Films that contain magnesium compared by density of states near the Fermi level and surface energy

We calculate the density of states near the Fermi level and surface energy of 9 films that contain magnesium with PBEsol, using SIESTA 5.4.2, and collect the results in the table below.

```
crystal         crystal structure    film  DOS within 0.2 eV of the Fermi level (states/eV per atom)  surface energy (J/m²)
LaMg3(110)                  Fm-3m   5.3 Å                                                       0.79                   0.93
MgIn2(010)                   C2/m   4.3 Å                                                       0.67                   0.75
MgSnSb2(11-20)                R3m   6.9 Å                                                       0.59                   0.48
Li5Mg(11-20)                P-6m2   7.7 Å                                                       0.45                   0.65
MgAl(10-10)                  R-3m   4.4 Å                                                       0.41                   0.96
Mg2AgSn2(001)            I4_1/amd  10.5 Å                                                       0.39                   0.65
MgPd(110)               CsCl type   6.8 Å                                                       0.37                   1.37
MgCu(110)                    P4mm   8.8 Å                                                       0.36                   1.28
LiMgSb(110)          half-Heusler  11.2 Å                                                       0.08                   0.47
```

Of all crystals listed, LaMg3(110) shows the highest density of states near the Fermi level, at 0.79 states/eV per atom, while LiMgSb(110) shows the lowest, at 0.08 states/eV per atom. No consistent trend links the density of states near the Fermi level to the surface energy among the crystals listed.